Crystals of space group R-3m: densities

The densities of 16 crystals of space group R-3m follow. They were calculated with VASP, using PBE. Unlike the other columns, the mean atomic mass follows from the formula.

| crystal | mean atomic mass (u) | density (g/cm³) |
|---|---|---|
| BaBi | 173.16 | 7.0 |
| Pr4Hg | 152.85 | 5.5 |
| W3Mo2 | 148.68 | 15.4 |
| GeSn2Se3 | 91.16 | 5.3 |
| ScIn2Se2 | 86.51 | 5.2 |
| RbBr2 | 81.76 | 3.1 |
| Sb2Te2O3 | 78.10 | 7.3 |
| Ga2As5 | 73.44 | 5.9 |
| Si3Sb2 | 65.55 | 5.1 |
| HoAl3Br | 65.16 | 3.5 |
| KGe2 | 61.45 | 3.4 |
| BeCd2S3 | 55.00 | 4.8 |
| Al3Si2I | 44.00 | 3.3 |
| Be3Cd2O3 | 37.48 | 4.5 |
| Li2ClF | 17.08 | 2.3 |
| NaBeH2 | 8.50 | 1.1 |

Of all entries, W3Mo2 has the highest density: 15.4 g/cm³. At the other end is NaBeH2, with 1.1 g/cm³. In most cases a higher mean atomic mass goes with a higher density. This is a tendency, not a law. Compare RbBr2 and BeCd2S3. The mean atomic mass of RbBr2 is higher: 81.76 u against 55.00 u. But its density is lower: 3.1 g/cm³ against 4.8 g/cm³. For RbBr2 the mean atomic mass is higher than for BeCd2S3. The density of RbBr2 is nonetheless lower. This follows from the volumes per atom, 44.18 Å³ for RbBr2 and 19.22 Å³ for BeCd2S3.